The density and mean nearest-neighbour distance reported here for 9 crystals of space group P-62m are calculated values. They were obtained with Quantum ESPRESSO 7.5, using PBEsol.

| crystal | density (g/cm³) | mean nearest-neighbour distance (Å) |
|---|---|---|
| NaO | 2.607 | 1.9443 |
| Ba2H3NO6 | 4.116 | 1.3743 |
| Sc6RhTe2 | 5.449 | 2.8405 |
| Zr6NiTe2 | 7.716 | 2.7924 |
| Pd2Si | 9.589 | 2.4569 |
| TiWGe | 10.940 | 2.5833 |
| HfRhGe | 12.201 | 2.5968 |
| TaC | 13.477 | 2.1552 |
| TaN | 14.466 | 2.0743 |

The largest mean nearest-neighbour distance in the table is found for Sc6RhTe2, at 2.8405 Å, and the smallest for Ba2H3NO6, at 1.3743 Å. The mean nearest-neighbour distance does not follow the density in any clear way for these crystals.